# Change in volume per atom and distance to the site's neighbours for point defects in crystals that contain antimony

Calculated values (LDA, CP2K) of the change in volume per atom and distance to the site's neighbours are tabulated for 10 point defects in crystals that contain antimony.

```
crystal	crystal structure	defect	change in volume (%)	mean distance to neighbours (Å)
ScNiSb	half-Heusler	25% Ag	5.333	2.718
NiCuSb2	P-3m1	16.7% Al	2.732	2.692
ScGe2SbTe5	P3m1	25% Tl	2.249	3.266
GaSb	wurtzite	12.5% Ge	1.123	2.685
Al5GaSb2P4	Cm	10% Mg	0.413	2.600
Zr3Ni3Sb4	I-43d	12.5% Sn	0.118	2.498
CsSbO3	cubic perovskite	12.5% Sn	-0.136	2.122
SnSb2Te4	R-3m	14.3% Ga	-0.951	3.023
AlIn2Sb3	I-4m2	25% Ge	-1.299	2.704
Ge2Sb2Te5	P-3m1	As-doped, cell of 36 atoms	-1.795	2.732
```

ScNiSb with 25% Ag has the largest change in volume per atom (5.333 %) and As-doped Ge2Sb2Te5 the smallest change in volume per atom (−1.795 %). The distance to the site's neighbours does not follow the change in volume per atom in any clear way here. The 3 crystals that contain nickel have a mean change in volume per atom of 2.728 %, the others one of −0.057 %.